### Minimum direct gap, elastic constant C12, effective hole mass and density of crystals of space group R-3m

This table records the calculated minimum direct gap, elastic constant C12, effective hole mass and density for 9 crystals of space group R-3m. All calculations were done with PBEsol in the unnamed plane-wave code.

```
crystal     minimum direct gap (eV)  C12 (GPa)  hole mass (mₑ)  density (g/cm³)
Sr3P2O8                         5.8      64.59             2.0            4.584
Li2HCl                          3.9      25.37             0.7            1.641
Mg2SeS                          2.7      38.52             0.4            3.527
ScAgO2                          2.7      69.36             0.6            5.673
Mg2GaIn3O8                      2.0     106.83             1.3            5.735
Si3Ge3N8                        1.6     136.52             0.6            5.390
GaCuS2                          1.4      37.15             0.6            4.323
KInSe2                          1.3      29.91             0.5            4.830
AgAu3O2                         1.1      63.87             0.3           11.719
```

Crystals with a higher elastic constant C12 mostly had a higher density as well. Si3Ge3N8 did not follow this tendency. Its elastic constant C12 was higher than that of AgAu3O2 (136.52 GPa against 63.87 GPa), yet its density was lower, at 5.390 g/cm³ against 11.719 g/cm³. Another exception was found for Mg2SeS and KInSe2. Although the elastic constant C12 of Mg2SeS was higher (38.52 GPa, compared with 29.91 GPa for KInSe2), its density of 3.527 g/cm³ was lower than the 4.830 g/cm³ of KInSe2. A nearly equal elastic constant C12 did not mean a similar density: Sr3P2O8 (64.59 GPa) and AgAu3O2 (63.87 GPa) gave a density of 4.584 g/cm³ and 11.719 g/cm³, respectively. In this set, the elastic constant C12 was highest for Si3Ge3N8, with 136.52 GPa, and lowest for Li2HCl, with 25.37 GPa.